The electron affinity and band gap shown in the table for 18 films that contain aluminium are not measured but computed, using r2SCAN as implemented in VASP. Before these calculations, the crystal structures had been relaxed with a different method, namely PBEsol.

| crystal | crystal structure | film | electron affinity (eV) | band gap (eV) |
|---|---|---|---|---|
| Al2AsP(11-20) | R3m | 5.9 Å | 5.129 | 0.5 |
| AlInAsP(11-20) | R3m | 6.1 Å | 4.798 | 0.7 |
| Al2GaIn3As3P3(010) | Cm | 6.1 Å | 4.712 | 0.7 |
| AlP(110) | zinc blende | 15.5 Å | 4.473 | 1.5 |
| Al5InP6(010) | Cm | 17.6 Å | 4.460 | 1.4 |
| Al3GaSb3P(010) | Cm | 10.6 Å | 4.364 | 0.7 |
| AlGaInBiSb4(100) | I-4 | 12.8 Å | 4.328 | 0.7 |
| AlInB2Sb4(010) | Cm | 4.0 Å | 4.090 | 1.2 |
| InAlN2(11-20) | – | 8 Å, In at the surface | 4.067 | 1.4 |
| Al2Ga3Sb5(100) | Imm2 | 8.7 Å | 4.037 | 0.8 |
| AlAs(11-20) | wurtzite | 8.0 Å | 3.822 | 2.0 |
| Al5AsP2N2(11-20) | R3m | 7.1 Å | 3.791 | 1.7 |
| AlSb(11-20) | wurtzite | 8.7 Å | 3.790 | 1.5 |
| TiAlN2(11-20) | P3m1 | 6.3 Å | 2.932 | 0.7 |
| LiAlF4(110) | – | 9 Å, F at the surface | 2.619 | 7.5 |
| AlBN2(11-20) | P3m1 | 5.7 Å | 2.473 | 2.8 |
| Y2ScAlO6(11-20) | – | 8 Å, O at the surface | 2.060 | 4.2 |
| La2ScAlO6(11-20) | R-3 | 8.3 Å | 2.045 | 4.1 |

On the whole, the band gap and the electron affinity move in opposite directions: where the band gap is larger, the electron affinity is mostly smaller, with some exceptions. AlP(110) and TiAlN2(11-20) run against this tendency. AlP(110) has the larger band gap (1.5 eV against 0.7 eV), while its electron affinity of 4.473 eV is larger than the 2.932 eV of TiAlN2(11-20). The two ends of the table in band gap are LiAlF4(110), with 7.5 eV, and Al2AsP(11-20), with 0.5 eV, the former having the largest band gap and the latter the smallest band gap.